Calculated values of density of states near the Fermi level, lattice parameter a, electron–phonon coupling constant and density are given for 12 crystals of space group F-43m. The calculations used r2SCAN in the unnamed code.

| crystal | DOS within 0.2 eV of the Fermi level (states/eV per atom) | a (Å) | electron–phonon coupling λ | density (g/cm³) |
|---|---|---|---|---|
| ZrNi4Sn | 0.89 | 6.866 | 0.429 | 9.12 |
| TiCu4Ir | 0.78 | 6.684 | 0.388 | 11.00 |
| ZrInNi4 | 0.83 | 6.861 | 0.427 | 9.06 |
| TiVIrMo | 0.31 | 6.134 | 0.154 | 11.14 |
| InCu4Pd | 0.31 | 6.870 | 0.353 | 9.74 |
| TiNbMo2 | 1.06 | 6.374 | 0.661 | 8.53 |
| TaNbW2 | 0.69 | 6.448 | 0.427 | 15.89 |
| TaVRuW | 0.49 | 6.220 | 0.146 | 14.27 |
| TaNb2W | 1.04 | 6.523 | 0.731 | 13.17 |
| TiTaRuW | 0.53 | 6.289 | 0.262 | 13.72 |
| TiAlCuW | 0.78 | 6.165 | 0.277 | 9.13 |
| Cu4AuSn | 0.34 | 6.972 | 0.535 | 11.17 |

The electron–phonon coupling constant and the density of states near the Fermi level broadly move together: crystals with a larger electron–phonon coupling constant generally have a higher density of states near the Fermi level. Cu4AuSn and TiAlCuW run against this: Cu4AuSn has the larger electron–phonon coupling constant (0.535 against 0.277), yet its density of states near the Fermi level is lower, 0.34 states/eV per atom against 0.78 states/eV per atom. Splitting the table, the 3 crystals that contain niobium give a mean electron–phonon coupling constant of 0.606, and the rest give 0.330.